## Calculated band gaps for crystals that contain barium

For 13 crystals that contain barium, band gaps were calculated with revTPSS using VASP 6.6.1. The results are given below. Prior to these calculations, all structures were relaxed with r2SCAN. The column for mean atomic mass is derived from the composition alone.

| crystal | structure | band gap (eV) | mean atomic mass (u) |
|---|---|---|---|
| Ba2TeS | R-3m | 1.7 | 109 |
| BaCd2As2 | P-3m1 | 0.3 | 102 |
| BaMg2Sb2 | I4/mmm | 0.4 | 86 |
| BaCd2P2 | P-3m1 | 0.8 | 85 |
| Ba2Sr2Si5Sn3 | Cm | 0.0 | 79 |
| BaMg2As2 | I4/mmm | 0.5 | 67 |
| Ba3Hf2TiO9 | P-3m1 | 2.7 | 64 |
| Ba2ZrHfO6 | P4/mmm | 3.4 | 64 |
| Ba4ZrHf2TiO12 | P4/mmm | 2.5 | 62 |
| Ba2HfTiO6 | P4/mmm | 2.4 | 60 |
| BaCaPdO3 | C2/c | 0.3 | 55 |
| Ba2NbFeO6 | P4/mmm | 0.0 | 52 |
| BaCaSn2O6 | P4/mmm | 1.5 | 51 |

No clear relation between mean atomic mass and band gap is seen in this table. Whether each of these crystals can actually be made is not determined by such calculations. Some are known only on paper.